The table below gives formation energy, elastic constant C44 and Young's modulus for 12 crystals of space group P3m1. All values were obtained from LDA calculations carried out in SIESTA.

<table>
<tr><th>crystal</th><th>formation energy (eV/atom)</th><th>C44 (GPa)</th><th>Young's modulus (GPa)</th></tr>
<tr><td>GaInAsN</td><td>-0.2733</td><td>30.5</td><td>106.40</td></tr>
<tr><td>HfTeSe</td><td>-1.0932</td><td>19.1</td><td>65.91</td></tr>
<tr><td>LiInSe2</td><td>-0.8033</td><td>8.9</td><td>34.59</td></tr>
<tr><td>NaLi5P2</td><td>-0.6688</td><td>24.1</td><td>73.77</td></tr>
<tr><td>Si5Sn</td><td>0.1032</td><td>44.9</td><td>115.70</td></tr>
<tr><td>CdCu3S4</td><td>-0.3502</td><td>11.6</td><td>43.07</td></tr>
<tr><td>CdHgSeS</td><td>-0.4416</td><td>9.9</td><td>32.84</td></tr>
<tr><td>MgBeO2</td><td>-2.8350</td><td>45.0</td><td>146.95</td></tr>
<tr><td>Hf2SeS3</td><td>-1.7082</td><td>16.3</td><td>79.38</td></tr>
<tr><td>Ga2InAs2P</td><td>-0.2617</td><td>34.9</td><td>99.01</td></tr>
<tr><td>Mg3Te2Se</td><td>-0.9535</td><td>11.3</td><td>36.29</td></tr>
<tr><td>ZnCd2Se3</td><td>-0.4829</td><td>12.9</td><td>45.03</td></tr>
</table>

The highest Young's modulus in the table belongs to MgBeO2 (146.95 GPa), and the lowest to CdHgSeS (32.84 GPa). As a rule, though not without exceptions, the crystals with the higher elastic constants C44 also show the higher Young's moduli. An example that departs from the trend is HfTeSe. Its elastic constant C44 of 19.1 GPa lies above the 16.3 GPa of Hf2SeS3, yet its Young's modulus is lower: 65.91 GPa against 79.38 GPa.